Crystals of two elements compared by Fermi velocity and volume per atom

With optB86b-vdW in VASP, we calculate the Fermi velocity and volume per atom of 10 crystals of two elements and list them below.

| crystal | structure | mean Fermi velocity (×10⁵ m/s) | volume per atom (Å³) |
|---|---|---|---|
| InSb | R-3m | 9.78 | 28.4 |
| PaIr3 | Cu3Au type | 6.13 | 16.9 |
| SiGe | NiAs type | 11.11 | 18.1 |
| LiAl | Fd-3m | 5.32 | 16.1 |
| ScCu2 | I4/mmm | 5.01 | 14.9 |
| Pt2Mo | I4/mmm | 2.26 | 15.5 |
| In2Pt | antifluorite | 11.12 | 22.1 |
| CoO | rock salt | 1.30 | 9.2 |
| CaSi | Cmcm | 3.68 | 23.3 |
| SnAs | rock salt | 13.96 | 24.0 |

- The volume per atom is largest for InSb and smallest for CoO: 28.4 Å³ against 9.2 Å³.
- Where the volume per atom is larger, the Fermi velocity tends to be higher too.
- Compare CaSi and PaIr3. The volume per atom of CaSi is larger, 23.3 Å³ against 16.9 Å³, but its Fermi velocity is lower: 3.68 ×10⁵ m/s against 6.13 ×10⁵ m/s.